Calculated values of volume per atom and maximum zone-centre phonon frequency without LO shift for crystals of three elements

Using LDA in CP2K, we calculate the volume per atom and maximum zone-centre phonon frequency without LO shift for each of 15 crystals of three elements. The table shows the values.

| crystal | structure | volume per atom (Å³) | max. phonon at Γ, no LO shift (cm⁻¹) |
|---|---|---|---|
| Cs2SnI6 | Fm-3m | 40.7 | 158.7 |
| Ga4GeTe7 | P-3m1 | 25.5 | 178.0 |
| GeBi2Se4 | R-3m | 24.3 | 201.2 |
| Sb2Te2S | R3m | 28.0 | 207.6 |
| CuSbTe2 | P3m1 | 30.4 | 211.2 |
| Ca2TeSe | R3m | 37.2 | 234.4 |
| Al4SbAs3 | R3m | 23.8 | 383.2 |
| Al2CoNi | P4/mmm | 11.1 | 397.1 |
| CuPbO2 | P4mm | 14.3 | 547.0 |
| Y2BiO2 | I4/mmm | 19.0 | 559.4 |
| Al4PN3 | P-43m | 12.3 | 580.9 |
| TiVB2 | P4/mmm | 10.1 | 704.9 |
| BSbAs2 | P-3m1 | 18.6 | 805.3 |
| AlCuO2 | P4/mmm | 10.0 | 849.8 |
| AlP3N4 | Pmm2 | 11.1 | 950.0 |

The maximum zone-centre phonon frequency without LO shift tends to fall as the volume per atom rises: where the volume per atom is larger, the maximum zone-centre phonon frequency without LO shift is mostly lower. BSbAs2 and Al2CoNi go against this tendency: BSbAs2 has the larger volume per atom (18.6 Å³ against 11.1 Å³), yet its maximum zone-centre phonon frequency without LO shift is higher, 805.3 cm⁻¹ against 397.1 cm⁻¹. Cs2SnI6 has the largest volume per atom in the table, 40.7 Å³, and AlCuO2 has the smallest volume per atom, 10.0 Å³. For the remaining crystals the mean volume per atom is 17.8 Å³, while for the 4 that contain tellurium it is 30.3 Å³.